**Films with (110) faces compared by mean nearest-neighbour distance and work function**

Below are mean nearest-neighbour distance and work function for 10 films with (110) faces. All numbers come from PBEsol calculations run in VASP 6.6.1.

| crystal | crystal structure | film | mean nearest-neighbour distance (Å) | work function (eV) |
|---|---|---|---|---|
| FeCo2Pt(110) | Pmmm | 8.4 Å | 2.455 | 5.197 |
| AlNi(110) | CsCl type | 10.1 Å | 2.442 | 4.851 |
| NbAs2(110) | I4/mmm | 4.8 Å | 2.613 | 4.578 |
| TiZn(110) | CsCl type | 4.4 Å | 2.586 | 4.411 |
| Al7Co(110) | P2/m | 9.6 Å | 2.527 | 4.152 |
| Ti2N(110) | I4_1/amd | 7.3 Å | 1.987 | 3.358 |
| TiN(110) | rock salt | 5.9 Å | 2.001 | 3.349 |
| ScN(110) | rock salt | 15.8 Å | 2.154 | 3.293 |
| Ac3Y2(110) | – | 10 Å, Y at the surface | 3.577 | 3.140 |
| Ca(110) | fcc | 9.6 Å | 3.808 | 2.870 |

No clear relation between work function and mean nearest-neighbour distance shows up in this table. Splitting the table, the 3 crystals that contain nitrogen give a mean work function of 3.333 eV, and the remaining ones 4.171 eV.